Crystals of space group P-43m: mean nearest-neighbour distance and band gap

The mean nearest-neighbour distance and band gap of 11 crystals of space group P-43m are given in the table below. None of these values is measured: each was calculated with PBEsol in Quantum ESPRESSO 7.5.

\begin{tabular}{lrr}
\hline
crystal & mean nearest-neighbour distance (Å) & band gap (eV) \\
\hline
SiGe7 & 2.427 & 0.17 \\
Al3SbAs4 & 2.507 & 0.00 \\
Al3InSb4 & 2.689 & 0.84 \\
Li4Al4SiGe3 & 2.561 & 0.00 \\
Na5Li3Te4 & 3.005 & 2.29 \\
Hf4Ni4SiPb3 & 2.573 & 0.35 \\
Na2Cd3Te4 & 2.895 & 0.89 \\
Zn4OsN4 & 2.021 & 0.00 \\
InB3Sb4 & 2.384 & 0.00 \\
Be3CdTe4 & 2.503 & 1.74 \\
Ti4PdPt3Sn4 & 2.645 & 0.76 \\
\hline
\end{tabular}

The 3 crystals that contain tellurium have a mean band gap of 1.64 eV, whereas the others have a mean of 0.27 eV. On the whole, crystals with a larger band gap also have a larger mean nearest-neighbour distance, although the pattern is not perfect. Be3CdTe4 goes against this. Its band gap is larger than that of Hf4Ni4SiPb3 (1.74 eV against 0.35 eV), yet its mean nearest-neighbour distance is smaller (2.503 Å against 2.573 Å).